For 6 crystals that contain hafnium, band gap, effective hole mass and transverse speed of sound were calculated with PBEsol using CP2K 2026.2. The results are tabulated below.

```
crystal       structure  band gap (eV)  hole mass (mₑ)  transverse speed of sound (km/s)
HfGeO4           P2_1/c          2.337           1.735                             3.665
HfTiSi2S8         I-4m2          0.828           0.952                             3.412
HfNiSi     half-Heusler          0.748           0.691                             3.218
Hf2SN2         P6_3/mmc          0.835           0.420                             2.867
HfCdN2             P3m1          1.173           0.369                             2.531
HfPtSi     half-Heusler          1.443           0.442                             2.503
```

A larger effective hole mass generally goes with a higher transverse speed of sound in this set. HfPtSi departs from this. Its effective hole mass is larger than that of Hf2SN2 (0.442 mₑ against 0.420 mₑ), yet its transverse speed of sound is lower (2.503 km/s against 2.867 km/s). The highest transverse speed of sound is found for HfGeO4 and the lowest transverse speed of sound for HfPtSi, at 3.665 km/s and 2.503 km/s.